**Calculated volume per atom, transverse speed of sound and longitudinal speed of sound for crystals with the rock-salt structure**

For 15 crystals with the rock-salt structure I computed the volume per atom, transverse speed of sound and longitudinal speed of sound with PET-MAD-S 1.6 in UPET, and the results are collected in the table below.

| crystal | volume per atom (Å³) | transverse speed of sound (km/s) | longitudinal speed of sound (km/s) |
|---|---|---|---|
| VC | 8.9 | 5.44 | 9.032 |
| ScC | 12.8 | 4.53 | 8.386 |
| HfC | 12.5 | 3.73 | 5.998 |
| YP | 23.0 | 3.72 | 6.097 |
| NbC | 11.4 | 3.70 | 6.789 |
| LiCl | 16.8 | 3.31 | 5.600 |
| HfN | 11.6 | 3.08 | 5.432 |
| InC | 13.7 | 2.81 | 5.374 |
| CdO | 13.0 | 2.59 | 5.201 |
| MgTe | 26.4 | 2.57 | 4.274 |
| LaSe | 28.4 | 2.28 | 4.357 |
| InS | 22.4 | 2.13 | 3.982 |
| InAs | 23.0 | 2.10 | 3.848 |
| GaSe | 20.4 | 2.09 | 4.046 |
| CsBr | 48.9 | 1.23 | 2.218 |

The volume per atom and the longitudinal speed of sound broadly run against each other here: where the first is larger, the second is usually lower. One pair that goes against the trend is YP and CdO. The volume per atom is 23.0 Å³ for YP and 13.0 Å³ for CdO, while the longitudinal speed of sound is 6.097 km/s and 5.201 km/s, so the longitudinal speed of sound of YP is higher despite its larger volume per atom. Averaged over the 5 entries that contain carbon, the volume per atom is 11.9 Å³, while the remaining crystals average 23.4 Å³.